We calculated the band gap, energy above the bulk and mean nearest-neighbour distance of 9 sheets that contain tellurium with r2SCAN+D3(BJ), using VASP 6.6.1, and collected the results in the table below.

```
crystal,form,band gap (eV),energy above the bulk (J/m²),mean nearest-neighbour distance (Å)
GaIn5Te3Se3,2 layers,1.4,0.248,2.6374
BiSb3Te5Se,single layer,1.0,0.323,2.9345
Sb6Te7Se2,single layer,0.9,0.321,2.9150
BiSb3Te4Se2,2 layers,0.6,0.321,2.9710
In2BiSbTe6,single layer,0.5,0.317,2.9661
Sb4Te3Se3,3 layers,0.3,0.307,2.9123
InSbTe3,2 layers,0.0,0.331,2.9629
GeTeSe,2 layers,0.0,0.361,2.6503
PdPtTeS,2 layers,0.0,0.780,2.4669
```

On the whole, the band gap drops as the energy above the bulk rises, though not in every case. The tendency does not hold for BiSb3Te5Se and Sb4Te3Se3. With 0.323 J/m², BiSb3Te5Se has a higher energy above the bulk than Sb4Te3Se3 (0.307 J/m²), while its band gap, 1.0 eV, is larger than that of Sb4Te3Se3 (0.3 eV). The mean band gap is 0.7 eV among the 6 crystals that contain selenium and 0.2 eV among the others.